This table holds calculated change in volume per atom and distance to the site's neighbours for 9 point defects in crystals that contain aluminium. The method is MACE-MPA-0, the program MACE 0.3.16.

| crystal | crystal structure | defect | change in volume (%) | mean distance to neighbours (Å) |
|---|---|---|---|---|
| Ti3Al11W2 | P4mm | 4.55% Sn | 1.449 | 2.8628 |
| Al3In2Sb5 | R3m | 25% Si | -2.127 | 2.6960 |
| AlGa3In2P6 | Cm | 25% Cd | -0.151 | 2.5528 |
| Al2GaBAs4 | Pm | Ge-doped, cell of 32 atoms | 2.350 | 2.5258 |
| GaAl3As4 | Pm | 8.33% Ge | -0.360 | 2.5012 |
| AlGaIn2As4 | P-42m | Fe-doped, cell of 32 atoms | -2.106 | 2.4427 |
| Ga3AlAs4 | Amm2 | Si-doped, cell of 32 atoms | -0.894 | 2.4243 |
| Ga3AlN4 | P3m1 | O-doped, cell of 32 atoms | 0.839 | 2.0582 |
| AlGaInN3 | P3m1 | Ge-doped, cell of 24 atoms | 1.340 | 1.9585 |

The largest change in volume per atom in the table belongs to Ge-doped Al2GaBAs4, 2.350 %, the smallest to Al3In2Sb5 with 25% Si, -2.127 %. Here the distance to the site's neighbours says little about the change in volume per atom. AlGa3In2P6 with 25% Cd and Ge-doped Al2GaBAs4 have nearly the same distance to the site's neighbours, 2.5528 Å and 2.5258 Å, but clearly different changes in volume per atom, -0.151 % and 2.350 %. Averaged over the 4 crystals that contain indium, the change in volume per atom is -0.761 %, against 0.677 % for the others.